The table below lists the elastic constant C33 and mean nearest-neighbour distance of 13 crystals that contain cadmium. All values were calculated with Stillinger-Weber in LAMMPS. These results do not establish that every crystal listed can be made. Some exist only as computed structures.

| crystal | structure | C33 (GPa) | mean nearest-neighbour distance (Å) |
|---|---|---|---|
| Cd4Te2SeS | R3m | 90 | 2.6431 |
| ZnCdHg2S4 | P3m1 | 126 | 2.4534 |
| Cd2HgSeS2 | I-4m2 | 95 | 2.5501 |
| ZnCdHg2Te2S2 | P3m1 | 93 | 2.5375 |
| Zn3Cd2Te2S3 | R3m | 117 | 2.4638 |
| Cd5HgTeSe5 | P3m1 | 92 | 2.6329 |
| Cd4HgTe5 | R3m | 72 | 2.8025 |
| Zn2CdHgTe4 | P3m1 | 72 | 2.6794 |
| Cd4HgSe5 | I-4 | 84 | 2.6212 |
| Cd2TeSe | P-4m2 | 74 | 2.6824 |
| Cd6SeS5 | P3m1 | 119 | 2.5313 |
| CdHg7Te2S6 | P3m1 | 96 | 2.5620 |
| CdHgSeS | R3m | 103 | 2.5520 |

The mean nearest-neighbour distance ranges from 2.4534 Å for ZnCdHg2S4 to 2.8025 Å for Cd4HgTe5. Crystals with a larger mean nearest-neighbour distance mostly have a lower elastic constant C33, though this is a tendency and not a strict rule.

The trend does not hold for CdHg7Te2S6 and ZnCdHg2Te2S2. The mean nearest-neighbour distance is 2.5620 Å for CdHg7Te2S6 and 2.5375 Å for ZnCdHg2Te2S2, while the elastic constant C33 is 96 GPa and 93 GPa respectively, so the elastic constant C33 of CdHg7Te2S6 is higher. ZnCdHg2Te2S2 and Cd6SeS5 have nearly the same mean nearest-neighbour distance (2.5375 Å and 2.5313 Å) but clearly different elastic constants C33: 93 GPa and 119 GPa.